Computed mean nearest-neighbour distance and Fermi velocity of selected crystals that contain copper

For each of 9 crystals that contain copper, the table records the mean nearest-neighbour distance and Fermi velocity as calculated with optB88-vdW in VASP 6.6.1.

```
crystal              mean nearest-neighbour distance (Å)  mean Fermi velocity (×10⁵ m/s)
SrCuO2 (P4/mmm)                                    2.135                             6.6
Al2CuRh (Heusler)                                  2.598                             8.5
TaCuW2 (P4mm)                                      2.712                             3.8
AlNiCu2 (P2/m)                                     2.511                             5.5
NiCu2Pb (Heusler)                                  2.700                             6.4
Sc3Cu (Cu3Au type)                                 3.045                             1.4
Cu2O (antifluorite)                                2.232                             1.1
NiCu2 (I4/mmm)                                     2.512                             4.5
NiCu (R-3m)                                        2.509                             3.4
```

The mean nearest-neighbour distance ranges from 2.135 Å for SrCuO2 to 3.045 Å for Sc3Cu. Across the table, the Fermi velocity does not follow the mean nearest-neighbour distance in any evident way.